### How films with (100) faces compare in band gap, ionisation energy, surface energy and electron affinity

Here we compare 9 films with (100) faces by their band gap, ionisation energy, surface energy and electron affinity. Every value comes from an r2SCAN calculation in VASP 6.6.1.

| crystal | crystal structure | film | band gap (eV) | ionisation energy (eV) | surface energy (J/m²) | electron affinity (eV) |
|---|---|---|---|---|---|---|
| Ga3Sb2P(100) | Imm2 | 6.2 Å | 0.35 | 5.06 | 0.64 | 4.7 |
| Sc5InN6(100) | C2/m | 9.6 Å | 0.95 | 3.57 | 2.86 | 2.6 |
| GaIn4As5(100) | I-4 | 9.5 Å | 0.99 | 4.78 | 0.87 | 3.8 |
| HfSnO4(100) | Cmmm | 13.5 Å | 2.00 | 7.76 | 1.18 | 5.8 |
| InCl(100) | Cmcm | 8.6 Å | 2.01 | 5.30 | 0.15 | 3.3 |
| AlInP2(100) | Pmn2_1 | 8.0 Å | 2.25 | 5.89 | 0.74 | 3.6 |
| TiO2(100) | rutile | 9.2 Å | 2.79 | 8.03 | 0.96 | 5.2 |
| HfO2(100) | C2/m | 12.6 Å | 4.05 | 5.90 | 1.88 | 1.8 |
| KHF2(100) | I4/mcm | 8.2 Å | 7.75 | 8.60 | 0.30 | 0.8 |

Between Ga3Sb2P(100), at 0.35 eV, and KHF2(100), at 7.75 eV, lie the band gaps of all the other crystals. Where the ionisation energy is higher, the band gap tends to be larger too. With an ionisation energy of 7.76 eV, HfSnO4(100) outranks AlInP2(100) at 5.89 eV. Its band gap, however, comes out smaller: 2.00 eV for HfSnO4(100) against 2.25 eV for AlInP2(100).